For 7 cadmium-doped crystals that contain sulfur, the substitution energy and change in volume per atom were calculated with PBEsol using GPAW, and the results are collected in the table below.

| crystal | crystal structure | defect | substitution energy (eV) | change in volume (%) |
|---|---|---|---|---|
| Cu2ZnSnS4 | I-4 | Cd-doped, cell of 32 atoms | 0.48 | 1.60 |
| ZnS | P6_3mc | Cd-doped, cell of 32 atoms | 0.54 | 1.61 |
| Ga2TeS2 | I4_1md | Cd-doped, cell of 30 atoms | 1.25 | 1.44 |
| GaInS3 | R32 | Cd-doped, cell of 30 atoms | 1.28 | 0.03 |
| AlGaIn2S6 | R3 | Cd-doped, cell of 30 atoms | 1.32 | -0.08 |
| LiAlS2 | P3m1 | Cd-doped, cell of 36 atoms | 1.60 | 1.23 |
| Na2S | Pnma | Cd-doped, cell of 24 atoms | 2.02 | 1.12 |

The change in volume per atom and the substitution energy broadly move in opposite directions: entries whose change in volume per atom is larger mostly have a substitution energy that is lower. An exception is Cd-doped LiAlS2 compared with Cd-doped GaInS3: although the change in volume per atom of Cd-doped LiAlS2 is larger (1.23 % against 0.03 %), its substitution energy is higher (1.60 eV against 1.28 eV). Another exception is found in Cd-doped Na2S and Cd-doped AlGaIn2S6. Although Cd-doped Na2S has the larger change in volume per atom, at 1.12 % compared with -0.08 %, its substitution energy is higher, being 2.02 eV against 1.32 eV for Cd-doped AlGaIn2S6. The 3 crystals that contain gallium have a mean change in volume per atom of 0.46 %, against 1.39 % for the rest. The defects considered carry no charge. Their energies assume that atoms are exchanged with the pure elements.